**Crystals of space group P4/mmm: densities**

We calculated the densities for 13 crystals of space group P4/mmm with PBEsol+D3(BJ)+ATM in GPAW 26.7.0, and the results are listed below. Unlike the other columns, the mean atomic mass is not calculated from the crystal structure but from the formula alone.

```
crystal,mean atomic mass (u),density (g/cm³)
NiPt,127,16.63
TaRu,141,15.47
CuAu,130,15.38
Ta2CN,97,15.28
NbRh,98,10.85
ZrTiN2,42,6.64
AlNi,43,6.16
FeSi2,37,5.13
MgCdS2,50,4.59
Al3Cu,36,4.20
Al2Cu,39,4.20
CuCl2,45,3.11
MgSi,26,2.67
```

- There is a tendency here: a higher density usually goes along with a higher mean atomic mass.
- FeSi2 and CuCl2 go against this. With 5.13 g/cm³, FeSi2 has the higher density (for CuCl2 it is 3.11 g/cm³), but the mean atomic mass of FeSi2, 37 u, is lower than that of CuCl2, 45 u.
- You might expect the crystal with heavier atoms to be denser. For CuCl2 and FeSi2 it goes the other way, because the atoms of CuCl2 take up more room (23.9 Å³ against 12.1 Å³). Density is simply mean atomic mass divided by volume per atom, so the volume wins here.
- The crystals that contain aluminium, 3 in all, have a mean density of 4.85 g/cm³, while the other crystals have a mean of 9.57 g/cm³.